Listed here are 9 crystals that contain iron together with their maximum atomic spin moment and formation energy, as calculated in VASP at the PBE level. No calculation is needed for the mean atomic mass, which is determined by the formula.

```
crystal     structure  max. spin moment of an atom (μB)  mean atomic mass (u)  formation energy (eV/atom)
Cr3FeSi4           R3                               0.8                 40.52                      -0.338
Fe5Ni3B4           Pm                               2.0                 41.55                      -0.259
LuFeB3P          Pbam                               0.8                 49.04                      -0.331
AlGaFe2        P4/mmm                               0.8                 52.10                      -0.199
V2MnFe         P4/mmm                               0.9                 53.17                      -0.225
ZnFe6Si          P2/m                               2.5                 53.57                      -0.027
NbAlFe             Cm                               1.8                 58.58                      -0.324
Mn4FeGe3        P-31m                               3.1                 61.69                      -0.095
La2ZnFeRh2       Pnma                               2.8                100.81                      -0.444
```

V2MnFe and ZnFe6Si are well matched in mean atomic mass (53.17 u, 53.57 u) yet far apart in maximum atomic spin moment (0.9 μB, 2.5 μB). There is a broad tendency for the mean atomic mass and the maximum atomic spin moment to rise together, with some exceptions. AlGaFe2 does not follow this pattern: its mean atomic mass is higher than that of Fe5Ni3B4 (52.10 u against 41.55 u), yet its maximum atomic spin moment is smaller (0.8 μB against 2.0 μB).